Calculations with LDA in VASP gave gap between filled and empty levels and maximum atomic spin moment for 7 point defects in crystals that contain gallium. The results are listed below. The crystal structures were relaxed beforehand with r2SCAN, a different method.

```
crystal     crystal structure                                                       defect  gap between filled and empty levels (eV)  max. spin moment of an atom (μB)
Sc3Al4GaN8                 Cm                   Al vacancy (site 1 of 4), cell of 31 atoms                                      0.25                             0.267
LuAl2GaO6                  R3                   Al vacancy (site 2 of 2), cell of 39 atoms                                      0.21                             0.354
LiGaTe2                 I-42d                                   Ge-doped, cell of 40 atoms                                      0.07                             0.124
MgGa2SiN4               I-42m                                   Cd-doped, cell of 40 atoms                                      0.02                             0.101
GaInO3               P6_3/mmc                                   Hg-doped, cell of 40 atoms                                      0.00                             0.191
GaAs                 wurtzite                                   Sb-doped, cell of 36 atoms                                      0.00                             0.000
AlGa2As3               Cmc2_1  Al-on-As antisite (next to 1 Al and 3 Ga), cell of 24 atoms                                      0.00                             0.000
```

Sorted by gap between filled and empty levels, the crystals show a mostly rising maximum atomic spin moment. A crystal with a larger gap between filled and empty levels usually has a larger maximum atomic spin moment. Compare Cd-doped MgGa2SiN4 and Hg-doped GaInO3. For Cd-doped MgGa2SiN4, the gap between filled and empty levels is 0.02 eV, for Hg-doped GaInO3 it is 0.00 eV. So the gap between filled and empty levels of Cd-doped MgGa2SiN4 is larger. But the maximum atomic spin moment of Cd-doped MgGa2SiN4, 0.101 μB, is smaller than that of Hg-doped GaInO3, 0.191 μB.